### Calculated effective electron mass, volume per atom, band gap and formation energy of crystals that contain strontium

The table lists effective electron mass, volume per atom, band gap and formation energy for 8 crystals that contain strontium, calculated with PBE+D3 in SIESTA 5.4.2.

```json
[
  {"crystal": "SrO2 (I4/mmm)", "electron mass (mₑ)": 1.054, "volume per atom (Å³)": 14.36, "band gap (eV)": 2.8, "formation energy (eV/atom)": -2.070},
  {"crystal": "BaSrO4 (P4/mmm)", "electron mass (mₑ)": 0.562, "volume per atom (Å³)": 15.72, "band gap (eV)": 2.7, "formation energy (eV/atom)": -2.035},
  {"crystal": "BaSrH3NO6 (P-6)", "electron mass (mₑ)": 3.112, "volume per atom (Å³)": 12.31, "band gap (eV)": 2.6, "formation energy (eV/atom)": -1.702},
  {"crystal": "BaSrO4 (Pmmn)", "electron mass (mₑ)": 0.580, "volume per atom (Å³)": 15.62, "band gap (eV)": 2.5, "formation energy (eV/atom)": -2.060},
  {"crystal": "Sr5CdO6 (Pmmm)", "electron mass (mₑ)": 0.411, "volume per atom (Å³)": 16.42, "band gap (eV)": 2.2, "formation energy (eV/atom)": -2.765},
  {"crystal": "Ba2Sr3CdO6 (Pmm2)", "electron mass (mₑ)": 0.424, "volume per atom (Å³)": 17.80, "band gap (eV)": 1.8, "formation energy (eV/atom)": -2.649},
  {"crystal": "Ba4SrCdO6 (Pmmm)", "electron mass (mₑ)": 0.438, "volume per atom (Å³)": 19.13, "band gap (eV)": 1.8, "formation energy (eV/atom)": -2.566},
  {"crystal": "Ba3Sr2CdO6 (Pmmm)", "electron mass (mₑ)": 0.414, "volume per atom (Å³)": 18.73, "band gap (eV)": 0.9, "formation energy (eV/atom)": -2.558}
]
```

The table shows a tendency for the band gap to be smaller in crystals whose volume per atom is larger. Against the trend, SrO2, although its volume per atom (14.36 Å³) is larger than that of BaSrH3NO6 (12.31 Å³), has a band gap of 2.8 eV, which is larger than the 2.6 eV of BaSrH3NO6. BaSrH3NO6 has the smallest volume per atom in the table, at 12.31 Å³. The largest volume per atom, 19.13 Å³, is found for Ba4SrCdO6. Mean volume per atom: 18.02 Å³ for the 4 crystals that contain cadmium, 14.50 Å³ for the rest.

The calculations say nothing about whether all of these crystals can be prepared. Some are purely hypothetical.